Table of density of states near the Fermi level and maximum atomic spin moment for crystals of four elements

For 8 crystals of four elements I give here the density of states near the Fermi level and maximum atomic spin moment. The values come from my own calculations with PBEsol+U, run in VASP. The structures used here had been relaxed beforehand with PBE, not with the method of the calculations themselves. The column of mean atomic mass needs no calculation, since the formula fixes it.

```
crystal    structure  DOS within 0.2 eV of the Fermi level (states/eV per atom)  max. spin moment of an atom (μB)  mean atomic mass (u)
VMnB2O6          R-3                                                      0.326                              4.47                  22.3
MnFeSb2O6         Cm                                                      0.180                              4.33                  45.0
Fe2SnPbO6     P4/mmm                                                      0.340                              4.08                  53.4
SrCaFe2O6     P4/mmm                                                      0.201                              3.73                  33.5
SrCaRu2O6     P4/mmm                                                      0.481                              1.29                  42.6
BaSrRu2O6      Fm-3m                                                      0.548                              1.18                  52.3
SrRu2PbO6      Fm-3m                                                      0.523                              1.18                  59.3
TiRuPb2O6       Pmm2                                                      0.383                              0.55                  65.9
```

On the whole, the density of states near the Fermi level is lower where the maximum atomic spin moment is larger. The tendency does not hold for BaSrRu2O6 and TiRuPb2O6: with 1.18 μB the maximum atomic spin moment of BaSrRu2O6 is larger than the 0.55 μB of TiRuPb2O6, while the density of states near the Fermi level of BaSrRu2O6, 0.548 states/eV per atom, is higher than that of TiRuPb2O6, 0.383 states/eV per atom. Of the crystals listed, VMnB2O6 has the largest maximum atomic spin moment, 4.47 μB, and TiRuPb2O6 the smallest, 0.55 μB. I compared the 4 crystals that contain ruthenium with the remainder. Their mean maximum atomic spin moment is 1.05 μB, that of the others 4.15 μB. Some of these crystals exist only on paper, and calculations like these do not show whether all of them can be made.